**The work function and density of states near the Fermi level of films with (110) faces that contain titanium**

For each of 7 films with (110) faces that contain titanium, the table gives the work function and density of states near the Fermi level as calculated with r2SCAN in VASP. Before these calculations, the crystal structures were relaxed with PBEsol.

| crystal | crystal structure | film | work function (eV) | DOS within 0.2 eV of the Fermi level (states/eV per atom) |
|---|---|---|---|---|
| Ti(110) | fcc | 10.0 Å | 3.26 | 1.3 |
| TiAg(110) | P4/nmm | 4.1 Å | 3.86 | 1.2 |
| TiCuRuW(110) | P4mm | 8.8 Å | 4.61 | 0.8 |
| TiRu2W(110) | P4/mmm | 12.5 Å | 4.58 | 0.8 |
| TiFe(110) | – | 12 Å, Fe at the surface | 4.53 | 0.6 |
| HfTiSi4(110) | F222 | 6.3 Å | 4.00 | 0.5 |
| TiCrN2(110) | P4/mmm | 6.2 Å | 3.36 | 0.2 |

In this table the work function and the density of states near the Fermi level show no clear relation. At 4.61 eV, the work function of TiCuRuW(110) is the largest in the table. The work function of Ti(110), at 3.26 eV, is the smallest.